Calculated Poisson's ratio, minimum optical phonon frequency and lattice parameter a of crystals of space group R3m

This table summarises the Poisson's ratio, minimum optical phonon frequency and lattice parameter a of 18 crystals of space group R3m. Each value comes from a PBE+D3(BJ) calculation run in GPAW 26.7.0.

```
crystal,Poisson's ratio,min. optical phonon at Γ (cm⁻¹),a (Å)
In2TeSe,0.2751,35.8,4.1712
InSe,0.2685,38.8,4.0251
GaInSe2,0.2493,46.3,3.8937
Mg2AsBr,0.3437,46.9,4.3646
InSbSe3,0.3043,47.8,4.0044
BiSbSe3,0.2386,48.6,4.0812
Sb2TeSeS,0.2382,48.7,4.0530
Ga2TeSe,0.2494,49.3,3.9388
Mg2PI,0.3398,49.4,4.2847
SbAsTeSe2,0.2363,52.4,3.9823
Al2TeSe,0.2491,54.2,3.9018
Mg2PBr,0.3426,55.4,4.2365
GaInS2,0.2457,56.5,3.7283
Al2AsP,0.2711,85.9,3.9332
CeZrS2O2,0.3160,88.7,3.7776
MoAsBr,0.2233,144.5,3.2598
ReSeS,0.2502,156.7,3.1287
MoS2,0.2040,286.1,3.1520
```

In terms of minimum optical phonon frequency, the extremes are MoS2 (286.1 cm⁻¹) and In2TeSe (35.8 cm⁻¹). On the whole, the lattice parameter a tends to fall as the minimum optical phonon frequency rises. The tendency does not hold for Mg2PBr and GaInSe2. The minimum optical phonon frequency is 55.4 cm⁻¹ for Mg2PBr and 46.3 cm⁻¹ for GaInSe2, while the lattice parameter a is 4.2365 Å and 3.8937 Å respectively, so the lattice parameter a of Mg2PBr is larger. Another such case is Mg2PI. Its minimum optical phonon frequency is higher than that of InSe (49.4 cm⁻¹ and 38.8 cm⁻¹ respectively), yet its lattice parameter a is larger (4.2847 Å as opposed to 4.0251 Å). In the series Al2TeSe 54.2 cm⁻¹, Ga2TeSe 49.3 cm⁻¹, In2TeSe 35.8 cm⁻¹, where only one element changes down a group, the minimum optical phonon frequency falls at every step.

The calculations cannot confirm that all of these crystals can be made. Some have so far been described only on paper.